## Calculated minimum optical phonon frequency, density and mean nearest-neighbour distance for crystals that contain potassium

Listed here are 8 crystals that contain potassium with their minimum optical phonon frequency, density and mean nearest-neighbour distance. These are calculated values, obtained with PBEsol in ABINIT, not measurements. Unlike the other columns, the mean atomic mass was not calculated but simply taken from the formula.

```
crystal,mean atomic mass (u),min. optical phonon at Γ (cm⁻¹),density (g/cm³),mean nearest-neighbour distance (Å)
K2GeSnO4 (C2),41.69,41.05,4.10,2.05
KNbO3 (cubic perovskite),36.00,-196.84,4.72,2.16
RbKIBr (P4/mmm),82.84,27.76,3.28,3.46
K2TaNbO6 (P4/mmm),44.80,-166.66,5.90,2.15
KAsS2 (R-3m),44.53,47.33,3.30,2.72
KTaO3 (cubic perovskite),53.61,76.79,7.01,2.16
KSnAs (P6_3mc),77.58,40.76,4.16,2.90
KSnP (P6_3mc),62.93,44.10,3.62,2.81
```

For these crystals the mean atomic mass and the minimum optical phonon frequency appear unrelated, at least in any way that is clear from the table. The minimum optical phonon frequency ranges from -196.84 cm⁻¹ for KNbO3 to 76.79 cm⁻¹ for KTaO3.

The frequencies in this table follow the common convention that imaginary values are printed with a minus sign. Whenever one appears, the structure it belongs to is not stable in this form.